Minimum direct gaps of crystals of space group R32

Calculated values of the minimum direct gaps follow for 9 crystals of space group R32. The method is HSE06@PBE, and the program is GPAW. Before these calculations, the structures were relaxed with PBEsol. Mean atomic masses are obtained from the formulas, independently of any calculation. These results do not establish that each crystal can be made. Some of the structures exist only on paper.

| crystal | mean atomic mass (u) | minimum direct gap (eV) |
|---|---|---|
| SnPbO3 | 74.78 | 2.55 |
| AlIn3O6 | 46.74 | 3.38 |
| LaAl2BiO6 | 49.78 | 4.01 |
| NaLiTa2O6 | 48.78 | 4.92 |
| Lu2YAlO6 | 56.18 | 4.97 |
| SrHfGa2O6 | 50.16 | 5.05 |
| SrZrGa2O6 | 41.43 | 5.11 |
| LuAl2BO6 | 33.57 | 5.53 |
| BaAl2B2O7 | 27.08 | 6.49 |

A higher mean atomic mass generally goes with a smaller minimum direct gap. Lu2YAlO6 and AlIn3O6 run against this tendency. Lu2YAlO6 has the higher mean atomic mass, 56.18 u against 46.74 u, but its minimum direct gap, 4.97 eV, is larger than the 3.38 eV of AlIn3O6. SrHfGa2O6 and NaLiTa2O6 deviate too: the higher mean atomic mass belongs to SrHfGa2O6 (50.16 u, against 48.78 u for NaLiTa2O6), but so does the larger minimum direct gap (5.05 eV, against 4.92 eV). The minimum direct gap ranges from 2.55 eV for SnPbO3 to 6.49 eV for BaAl2B2O7.